### Mean nearest-neighbour distance and density of states near the Fermi level of crystals of space group P6_3/mmc, calculated values

Calculations with PBE in Quantum ESPRESSO 7.5 supply the mean nearest-neighbour distance and density of states near the Fermi level of the 19 crystals of space group P6_3/mmc shown below.

| crystal | mean nearest-neighbour distance (Å) | DOS within 0.2 eV of the Fermi level (states/eV per atom) |
|---|---|---|
| Ti2CS | 2.248 | 0.269 |
| Ag | 2.920 | 0.279 |
| InAu2 | 2.830 | 0.281 |
| Li2Sn | 2.791 | 0.301 |
| Mg2Sn | 2.991 | 0.357 |
| TaC | 2.142 | 0.430 |
| Al3Ge | 2.868 | 0.465 |
| Ta2N | 2.234 | 0.508 |
| Pt2Ge | 2.592 | 0.536 |
| CoPtSi | 2.428 | 0.560 |
| NiAgO2 | 2.003 | 0.568 |
| VCoP2 | 2.299 | 0.590 |
| Mo2N | 2.169 | 0.823 |
| Ir2N | 2.173 | 0.934 |
| Co2Ge | 2.371 | 1.066 |
| ZnPd3 | 2.750 | 1.067 |
| TiCuSb | 2.703 | 1.183 |
| Sc2Al | 2.910 | 1.242 |
| Ba3Ca | 4.300 | 1.759 |

At the upper end of the range in mean nearest-neighbour distance stands Ba3Ca, with 4.300 Å. At the lower end stands NiAgO2, with 2.003 Å. The mean nearest-neighbour distance and the density of states near the Fermi level do not appear to be related in any systematic way here. A similar mean nearest-neighbour distance, 2.868 Å for Al3Ge and 2.910 Å for Sc2Al, is accompanied here by a distinct difference in density of states near the Fermi level, 0.465 states/eV per atom as compared with 1.242 states/eV per atom.